**Crystals of space group P3m1: density of states near the Fermi level and Fermi velocity**

For 13 crystals of space group P3m1, the table gives the density of states near the Fermi level and Fermi velocity as calculated with SCAN in GPAW. Before these calculations, the structures were relaxed with PBE. The column of mean atomic mass is derived from the formula and is not a result of the calculations.

```
crystal   DOS within 0.2 eV of the Fermi level (states/eV per atom)  mean Fermi velocity (×10⁵ m/s)  mean atomic mass (u)
TiMoCN                                                        0.869                             2.7                 42.46
AlCoNi                                                        0.767                             3.1                 48.20
ZnSiP2                                                        0.157                             3.2                 38.85
CdHgSbCl                                                      0.217                             3.8                117.55
GePb2C                                                        0.414                             3.9                124.76
GeSn2C                                                        0.211                             4.0                 80.52
Ge3Pb                                                         0.182                             4.3                106.27
NbSnPbC                                                       0.617                             4.3                107.71
AlCoCu                                                        0.462                             4.4                 49.82
AlCoAg                                                        0.449                             4.8                 64.59
Si2GeC                                                        0.209                             4.9                 35.20
Si3C                                                          0.185                             5.1                 24.07
AlNiCu                                                        0.518                             5.1                 49.74
```

In this table, the density of states near the Fermi level and the Fermi velocity show no clear relation. These results do not establish that each crystal can be made. Some of the structures exist only on paper.